Calculation of band gap, mean nearest-neighbour distance and electron affinity for films that contain silicon

This table contains 13 films that contain silicon. Their band gap, mean nearest-neighbour distance and electron affinity were computed in VASP 6.6.1 with LDA.

| crystal | crystal structure | film | band gap (eV) | mean nearest-neighbour distance (Å) | electron affinity (eV) |
|---|---|---|---|---|---|
| ZnSiN2(11-20) | R3m | 7.6 Å | 1.238 | 1.7493 | 4.51 |
| Mg4SiGe(101) | P4/mmm | 7.2 Å | 0.595 | 2.6794 | 2.95 |
| LiSi2N3(110) | Cmc2_1 | 9.1 Å | 3.604 | 1.7309 | 2.21 |
| Ag2HgSiTe4(100) | I-42m | 9.3 Å | 0.385 | 2.5801 | 4.96 |
| Si2GeN4(010) | P2_1/m | 4.4 Å | 0.682 | 1.6902 | 5.46 |
| Sc2Si2O7(110) | C2/m | 15.1 Å | 4.113 | 1.7022 | 3.40 |
| HfSiC2(11-20) | P3m1 | 5.0 Å | 0.440 | 1.8990 | 3.50 |
| Si6PN5O3(110) | – | 14 Å, P at the surface | 1.865 | 1.6874 | 4.11 |
| Si5Se2O8(001) | – | 9 Å, Se at the surface | 2.187 | 1.6745 | 4.47 |
| SiO2(001) | P4_12_12 | 10.3 Å | 3.679 | 1.5898 | 4.49 |
| In2Si2O7(110) | C2/m | 15.4 Å | 2.426 | 1.7146 | 5.17 |
| HfSiO4(110) | I4_1/amd | 4.6 Å | 3.982 | 1.7192 | 4.16 |
| Si3N4(0001) | – | 7 Å, N at the surface | 1.819 | 1.6731 | 4.17 |

No clear relation between the electron affinity and the mean nearest-neighbour distance is seen in this table.